### Formation energy, density of states near the Fermi level and volume per atom of crystals of space group R-3m

Values of formation energy, density of states near the Fermi level and volume per atom are given for 9 crystals of space group R-3m. All were obtained from LDA calculations performed with CP2K.

| crystal | formation energy (eV/atom) | DOS within 0.2 eV of the Fermi level (states/eV per atom) | volume per atom (Å³) |
|---|---|---|---|
| In4C3 | 1.05 | 0.05 | 16.39 |
| ZnGeSe2 | -0.31 | 0.19 | 19.43 |
| Ga2Se3 | -0.45 | 0.20 | 20.48 |
| Cd4SnSe5 | -0.45 | 0.13 | 22.56 |
| ZnGeTe2 | -0.12 | 0.31 | 23.73 |
| In2Se3 | -0.50 | 0.13 | 24.03 |
| Cd2TeSe | -0.34 | 0.34 | 24.23 |
| GaIn4Sb4As | -0.01 | 0.57 | 25.13 |
| Sc2GeTe4 | -0.31 | 1.00 | 28.60 |

Sc2GeTe4 has the largest volume per atom in the table, 28.60 Å³. The smallest value, 16.39 Å³, belongs to In4C3. Where the volume per atom is larger, the density of states near the Fermi level is mostly higher too.

In2Se3 departs from this tendency: its volume per atom is larger than that of Ga2Se3 (24.03 Å³ against 20.48 Å³), yet its density of states near the Fermi level is lower (0.13 states/eV per atom against 0.20 states/eV per atom). The mean volume per atom is 25.52 Å³ for the 3 crystals that contain tellurium and 21.34 Å³ for the rest. As a rule, LDA slightly underestimates volumes and therefore slightly overestimates densities.